The table below lists the mean nearest-neighbour distance, density and formation energy of 6 crystals of space group Pm-3, calculated with OFR2 in VASP 6.6.1.

| crystal | mean nearest-neighbour distance (Å) | density (g/cm³) | formation energy (eV/atom) |
|---|---|---|---|
| Nb6AlSb | 2.635 | 8.3 | −0.258 |
| Ta7Ir | 2.650 | 17.4 | −0.234 |
| Nb6AlSn | 2.619 | 8.2 | −0.205 |
| Ti7Ir | 2.572 | 6.8 | −0.186 |
| IrMo7 | 2.559 | 11.6 | −0.020 |
| IrW7 | 2.576 | 19.6 | 0.030 |

The mean nearest-neighbour distance ranges from 2.559 Å for IrMo7 to 2.650 Å for Ta7Ir. Crystals with a larger mean nearest-neighbour distance tend to have a lower formation energy. The trend does not hold for every pair. Ta7Ir has the larger mean nearest-neighbour distance (2.650 Å against 2.635 Å), yet its formation energy is higher than that of Nb6AlSb (−0.234 eV/atom against −0.258 eV/atom).